## Table of minimum direct gap, formation energy, lattice parameter a and maximum zone-centre phonon frequency without LO shift for crystals of space group P-4m2

For 7 crystals of space group P-4m2, I calculated the minimum direct gap, formation energy, lattice parameter a and maximum zone-centre phonon frequency without LO shift with rSCAN in VASP, and the results are in the table below.

| crystal | minimum direct gap (eV) | formation energy (eV/atom) | a (Å) | max. phonon at Γ, no LO shift (cm⁻¹) |
|---|---|---|---|---|
| In2AsP | 0.5 | -0.37 | 4.247 | 293.65 |
| Al2SbAs | 1.0 | -0.42 | 4.190 | 364.63 |
| GaInAs2 | 0.3 | -0.40 | 4.155 | 247.96 |
| Mg3HgS4 | 2.3 | -1.29 | 4.057 | 393.53 |
| InBP2 | 0.7 | -0.02 | 3.578 | 645.98 |
| GaBP2 | 1.0 | -0.27 | 3.484 | 683.70 |
| GaInN2 | 0.7 | -0.35 | 3.341 | 632.90 |

There is a tendency for a larger lattice parameter a to come with a lower maximum zone-centre phonon frequency without LO shift. Compare In2AsP with GaInAs2. The lattice parameter a of In2AsP is larger (4.247 Å against 4.155 Å), and still its maximum zone-centre phonon frequency without LO shift of 293.65 cm⁻¹ is higher than that of GaInAs2, which is 247.96 cm⁻¹. The 3 crystals that contain arsenic have a mean maximum zone-centre phonon frequency without LO shift of 302.08 cm⁻¹, and the others one of 589.03 cm⁻¹.